### Calculated effective electron mass, mean nearest-neighbour distance and formation energy for crystals of space group P3m1

For 7 crystals of space group P3m1, effective electron mass, mean nearest-neighbour distance and formation energy were calculated with PBEsol in VASP 6.6.1 and are given in the table. The mean atomic mass was derived from the formula alone.

```
crystal     mean atomic mass (u)  electron mass (mₑ)  mean nearest-neighbour distance (Å)  formation energy (eV/atom)
MgBeO2                        16                0.41                               1.7183                       −2.59
Y2AlGa3N6                     42                0.34                               2.1806                       −0.80
K10Au2AsP3                    60                0.27                               2.9205                       −0.38
Mg3Zn5O8                      33                0.23                               1.9729                       −1.95
MgZn5Te3S3                    69                0.13                               2.4537                       −0.65
Zn6Te3Se2S                    80                0.09                               2.4597                       −0.51
ScAlIn2As4                    75                0.08                               2.5633                       −0.37
```

On the whole, a higher formation energy went with a larger mean nearest-neighbour distance in this table. The comparison of ScAlIn2As4 with K10Au2AsP3 ran the other way. With −0.37 eV/atom against −0.38 eV/atom, ScAlIn2As4 had the higher formation energy, yet its mean nearest-neighbour distance of 2.5633 Å was smaller than the 2.9205 Å of K10Au2AsP3. In formation energy, the table spanned −2.59 eV/atom (MgBeO2) to −0.37 eV/atom (ScAlIn2As4).

Calculations of this kind do not show whether all of these crystals can be made, and some of them exist only on paper.